## Crystals of space group P4/mmm: volume per atom and Fermi velocity

The table below holds calculated values of volume per atom and Fermi velocity for 12 crystals of space group P4/mmm. All of them come from PBE runs in VASP.

| crystal | volume per atom (Å³) | mean Fermi velocity (×10⁵ m/s) |
|---|---|---|
| NbCo2Ni | 12.598 | 2.470 |
| La2InCu | 27.707 | 2.556 |
| CoCuHg2 | 16.359 | 2.801 |
| ZrTa | 20.532 | 4.117 |
| Cu3Os | 12.713 | 4.750 |
| Ga2RhRu | 13.894 | 5.722 |
| NaHgCl2 | 26.137 | 6.423 |
| ZrHfB2 | 14.429 | 6.445 |
| GaTlSeS | 23.522 | 8.441 |
| LiHgO | 13.915 | 8.715 |
| AuHF2 | 15.714 | 8.802 |
| NaSb | 26.400 | 10.550 |

NbCo2Ni shows the smallest volume per atom, 12.598 Å³, and La2InCu the largest, 27.707 Å³. The Fermi velocity and the volume per atom show no clear relation in this table. NaHgCl2 and ZrHfB2 match closely in Fermi velocity, 6.423 ×10⁵ m/s against 6.445 ×10⁵ m/s, but not in volume per atom, 26.137 Å³ against 14.429 Å³.